Calculations with HSE06@PBE in GPAW provide the electron affinity, band gap and ionisation energy of the 17 films that contain oxygen gathered in the table below. It should be said that the structures were not relaxed in these calculations but had been relaxed beforehand with PBEsol.

```
crystal          crystal structure                     film  electron affinity (eV)  band gap (eV)  ionisation energy (eV)
LaNbO4(001)                 I4_1/a                    8.6 Å                     2.0          5.975                   8.024
CsCNO(010)                    Pnma                    9.6 Å                     0.9          5.612                   6.504
YTaO4(010)                  P2_1/c                    9.9 Å                     3.1          5.501                   8.591
SrSO3(010)                  P2_1/m                    7.9 Å                     1.4          5.324                   6.720
BaSeO3(010)                 P2_1/m                    8.5 Å                     1.9          5.050                   6.985
YAlO3(100)                    Pnma                    5.3 Å                     2.2          4.854                   7.022
TaInO4(010)                   P2/c                   11.6 Å                     3.5          4.799                   8.260
MgO(11-20)                P6_3/mmc                    5.2 Å                     2.1          4.545                   6.626
HfSnO4(010)                 P2_1/m                    3.5 Å                     4.5          4.516                   9.009
TaNbO5(010)                 P2_1/m                    9.6 Å                     3.3          4.067                   7.357
Ba2SnO4(001)                I4/mmm                   13.3 Å                     1.1          3.940                   5.005
Y2O3(0001)                    R-3c                   10.0 Å                     1.0          3.797                   4.785
AgAsO2(001)                     C2                   18.9 Å                     2.6          3.479                   6.080
CaSb2O6(11-20)               P-31m                    7.9 Å                     5.1          3.433                   8.520
Ba2LiReO6(110)               Fm-3m                   11.4 Å                     3.4          3.339                   6.709
SrBiSbO6(11-20)               P312                    5.4 Å                     4.9          2.973                   7.917
Mg5Zn2O7(110)                    –  10 Å, Zn at the surface                     4.2          2.900                   7.145
```

Comparing the electron affinity with the ionisation energy, one finds that the two mostly rise together, a larger electron affinity going with a higher ionisation energy in most of the table. The tendency does not hold everywhere. Compared with LaNbO4(001), Ba2LiReO6(110) has the larger electron affinity (3.4 eV against 2.0 eV) but an ionisation energy that is lower, 6.709 eV against 8.024 eV. Of the crystals listed, CaSb2O6(11-20) has the largest electron affinity, 5.1 eV, and CsCNO(010) the smallest, at 0.9 eV.